## Computed distance to the site's neighbours and maximum atomic spin moment across point defects in crystals that contain magnesium

The following values of distance to the site's neighbours and maximum atomic spin moment were calculated for 13 point defects in crystals that contain magnesium with PBEsol, using VASP 6.6.1.

| crystal | crystal structure | defect | mean distance to neighbours (Å) | max. spin moment of an atom (μB) |
|---|---|---|---|---|
| MgScSe2I | I-4m2 | Ti-doped, cell of 25 atoms | 2.4464 | 0.7 |
| MgF2 | Pa-3 | 25% Cu | 2.0531 | 0.7 |
| Ba2MgWO6 | Fm-3m | Cu-doped, cell of 40 atoms | 2.1034 | 0.6 |
| MgO | rock salt | Cu-doped, cell of 54 atoms | 2.1300 | 0.6 |
| Mg3ZnO4 | C2/m | Cu-doped, cell of 32 atoms | 2.1357 | 0.6 |
| Mg2ZnCdS2O2 | Pm | 12.5% N | 2.0376 | 0.4 |
| MgZnO2 | Pmn2_1 | 6.25% N, +1% biaxial strain in the (001) plane | 1.9875 | 0.4 |
| MgTiO3 | R-3 | 25% Nb | 2.0189 | 0.4 |
| Mg4ZnO5 | C2/m | 25% Li | 2.1506 | 0.3 |
| MgZnSe2 | R3m | 7.14% P | 2.4369 | 0.2 |
| SrMg2N2 | P4mm | 8.33% Cu | 2.2312 | 0.2 |
| MgCdSn2O6 | R3 | 12.5% Al | 1.9565 | 0.1 |
| LaMg2TaO6 | R-3 | Sr-doped, cell of 40 atoms | 2.4575 | 0.1 |

The distance to the site's neighbours varies without clear dependence on the maximum atomic spin moment in this table. Of the crystals listed, Sr-doped LaMg2TaO6 has the largest distance to the site's neighbours (2.4575 Å) and MgCdSn2O6 with 12.5% Al the smallest distance to the site's neighbours (1.9565 Å). Averaged over the 9 crystals that contain oxygen, the distance to the site's neighbours is 2.1086 Å, against 2.2919 Å for the rest.